Listed below are the mean nearest-neighbour distance, formation energy and density of 9 crystals of three elements. All values were calculated with SevenNet-l3i5 using SevenNet 0.13.0.

\begin{tabular}{lrrrr}
\hline
crystal & structure & mean nearest-neighbour distance (Å) & formation energy (eV/atom) & density (g/cm³) \\
\hline
Ti3SiO8 & C2 & 1.7412 & -2.963 & 1.84 \\
SiCO4 & Cc & 1.4210 & -1.796 & 2.62 \\
Zn2SeS & P-4m2 & 2.4025 & -0.759 & 4.58 \\
LiMnAs & P4/nmm & 2.5013 & -0.453 & 5.15 \\
Ti3CN2 & P-3m1 & 2.1282 & -1.503 & 5.18 \\
LiTa3O8 & Pmmn & 1.8838 & -2.732 & 6.78 \\
ZnCd3O4 & Pm-3m & 2.3505 & -1.023 & 7.46 \\
CrMoN2 & Cc & 2.0647 & -0.475 & 7.93 \\
MnAuSi & half-Heusler & 2.6239 & 0.135 & 8.36 \\
\hline
\end{tabular}

Where the mean nearest-neighbour distance is larger, the formation energy is usually higher too. An exception is ZnCd3O4: its mean nearest-neighbour distance is larger than that of CrMoN2 (2.3505 Å against 2.0647 Å), yet its formation energy is lower (-1.023 eV/atom against -0.475 eV/atom). A formation energy of 0.135 eV/atom is calculated for MnAuSi, the highest value in the table. The lowest, -2.963 eV/atom, belongs to Ti3SiO8. Averaged over the 4 crystals that contain oxygen, the formation energy is -2.128 eV/atom. Over the other crystals it is -0.611 eV/atom.